### Table of band gap and minimum optical phonon frequency for crystals of space group P4/mmm that contain sulfur

Using Quantum ESPRESSO with PBE, we calculated the band gap and minimum optical phonon frequency of 9 crystals of space group P4/mmm that contain sulfur. The table summarises these values.

```
crystal,band gap (eV),min. optical phonon at Γ (cm⁻¹)
YPbPS,0.00,60.65
HfPbSO2,1.48,-142.57
SiH2S,0.00,-113.35
Ba3ZnP2S,0.39,31.66
Li5CuSO2,2.39,145.69
GeSnS2,0.00,-168.46
CaPbS2,0.77,68.79
BaCa2PbS,0.00,-55.13
BaSrSO,1.82,-163.87
```

The mean band gap is 1.90 eV among the 3 crystals that contain oxygen and 0.19 eV among the rest. Knowing the minimum optical phonon frequency of a crystal here tells us little about its band gap. Imaginary phonon frequencies are written in the table as negative numbers. If any appear, the structure cannot be stable in this particular form.